### Band gap and formation energy of crystals of space group P2_1/m that contain phosphorus

This table covers 8 crystals of space group P2_1/m that contain phosphorus. It gives their band gap and formation energy, calculated with PBEsol. The program was the unnamed code. The mean atomic mass is not a calculated result. It follows from the formula.

| crystal | mean atomic mass (u) | band gap (eV) | formation energy (eV/atom) |
|---|---|---|---|
| GeSn2P4 | 62.0 | 0.00 | 0.2553 |
| Ge3P2N2 | 44.0 | 0.16 | 0.1675 |
| Si3P2N2 | 24.9 | 0.00 | -0.4186 |
| Mn2CoNiP2 | 48.2 | 0.00 | -0.6783 |
| Sr2ZnBiP | 96.1 | 0.24 | -0.8277 |
| Ti3P2N2 | 33.4 | 0.00 | -1.0208 |
| SbPO4 | 36.1 | 3.61 | -1.9105 |
| CsPH2O4 | 28.7 | 5.29 | -1.9256 |

As a rule, the formation energy is lower where the band gap is larger. The rule is not strict. Not every pair fits. For Ge3P2N2 the band gap is 0.16 eV and the formation energy is 0.1675 eV/atom. For Ti3P2N2 they are 0.00 eV and -1.0208 eV/atom. The formation energy of Ge3P2N2 is higher, although its band gap is larger.